Table of minimum direct gap and volume per atom across elemental crystals

Using r2SCAN+D3(BJ) in VASP, we computed the minimum direct gap and volume per atom of 6 elemental crystals. The table summarizes what came out.

| crystal | structure | minimum direct gap (eV) | volume per atom (Å³) |
|---|---|---|---|
| N | Pa-3 | 7.780 | 19.74 |
| N | C2/c | 7.864 | 19.64 |
| Se | P3_121 | 1.283 | 27.01 |
| S | P3_121 | 2.574 | 24.88 |
| Cl | Cmce | 2.720 | 26.16 |
| I | Cmce | 1.333 | 41.54 |

In most rows, a larger volume per atom is paired with a smaller minimum direct gap. Treat this as a tendency, not a rule. When Cl and S are compared, the tendency is reversed: Cl has the larger volume per atom, 26.16 Å³ against 24.88 Å³, yet its minimum direct gap is larger, 2.720 eV against 2.574 eV. The largest volume per atom in the table belongs to I, and the smallest volume per atom belongs to N (C2/c).